# Point defects in crystals that contain aluminium: gap between filled and empty levels and defect formation energy

Listed here are 7 point defects in crystals that contain aluminium with their gap between filled and empty levels and defect formation energy, calculated at the PBE level using CP2K 2026.2.

```
crystal      crystal structure                                                                                               defect  gap between filled and empty levels (eV)  defect formation energy (eV)
AlAgSe2                  I-42d                                                                    Se interstitial, cell of 33 atoms                                      0.89                           1.7
YSc6AlN8                  C2/m                                                   N vacancy (next to 5 Sc and 1 Y), cell of 31 atoms                                      0.00                           3.4
Al2PN                      R3m                                                                          P vacancy, cell of 27 atoms                                      0.00                           1.4
Al2AsP                    P3m1  P-on-Al antisite (next to 3 As and 1 P), +1.2% biaxial strain in the (0001) plane, cell of 36 atoms                                      0.57                           2.6
Sc2Al3In3N8               Cmm2                                                    In-on-Sc antisite (site 1 of 2), cell of 32 atoms                                      1.46                           3.4
AlGaInP3                  P3m1                                                                  Ga-on-Al antisite, cell of 24 atoms                                      0.89                           0.4
AlGa2As2P                I-4m2                                                                  As-on-Al antisite, cell of 30 atoms                                      0.52                           2.3
```

I find no clear connection between the gap between filled and empty levels and the defect formation energy of these crystals. The energies listed are those of neutral defects, where atoms are exchanged with the pure elements.